Unnamed-code calculations with r2SCAN provided the change in volume per atom and gap between filled and empty levels of the 9 point defects in crystals that contain strontium in the table.

| crystal | crystal structure | defect | change in volume (%) | gap between filled and empty levels (eV) |
|---|---|---|---|---|
| Sr3GeO5 | P-43m | Bi-doped, cell of 36 atoms | 3.89 | 0.67 |
| SrN6 | Fddd | S-doped, cell of 42 atoms | 2.51 | 1.52 |
| Sr3MoO6 | P2_1/c | S-doped, cell of 40 atoms | 2.12 | 2.21 |
| SrNi4O8 | R-3m | Pt-doped, cell of 26 atoms | 2.05 | 0.00 |
| BaSrHf2O6 | Imm2 | 4.17% F | 0.51 | 0.00 |
| BaSrZr2O6 | I-42m | Hf-doped, cell of 40 atoms | −0.20 | 4.09 |
| BaSrHfTiO6 | F-43m | La-doped, cell of 40 atoms | −0.52 | 0.00 |
| BaSrTi2O6 | Cm | La-doped, cell of 40 atoms | −0.90 | 0.00 |
| SrZrTeO6 | P312 | Ti-doped, cell of 54 atoms | −1.07 | 3.28 |

In this table the change in volume per atom and the gap between filled and empty levels show no clear relation. Averaged over the 4 crystals that contain barium, the change in volume per atom is −0.28 %. Over the other crystals it is 1.90 %. The change in volume per atom ranges from −1.07 % for Ti-doped SrZrTeO6 to 3.89 % for Bi-doped Sr3GeO5.